# Table of minimum optical phonon frequency and volume per atom for crystals of space group Fmm2

The table lists the minimum optical phonon frequency and volume per atom of 13 crystals of space group Fmm2, calculated with MACE-MPA-0 in MACE 0.3.16.

```
crystal        min. optical phonon at Γ (cm⁻¹)  volume per atom (Å³)
CoNi2PtB2                                 82.2                   9.7
CoPd3B2                                 -145.5                  11.3
Y3GeN3O2                                 -67.7                  13.1
W5Si7Ge3                                  91.1                  14.0
WSiGe                                    105.3                  14.4
TiTaAl9W                                  81.5                  15.0
Ta3Si4Ge2                                 91.5                  15.2
TiTaNbAl9                                102.5                  15.4
Ta10SiGe5                                 80.7                  16.4
Al3InAg2                                  49.8                  19.2
Si3SnO8                                 -136.5                  20.2
Ga4TeSeS2                                -51.2                  25.3
AlGaIn2Sb2As2                             56.8                  29.6
```

At 29.6 Å³, the volume per atom of AlGaIn2Sb2As2 is the largest in the table. The smallest is that of CoNi2PtB2, at 9.7 Å³. Within this table, the minimum optical phonon frequency does not follow the volume per atom in any clear way. Negative entries in the phonon table denote imaginary frequencies, which show that the structure is not stable in this form.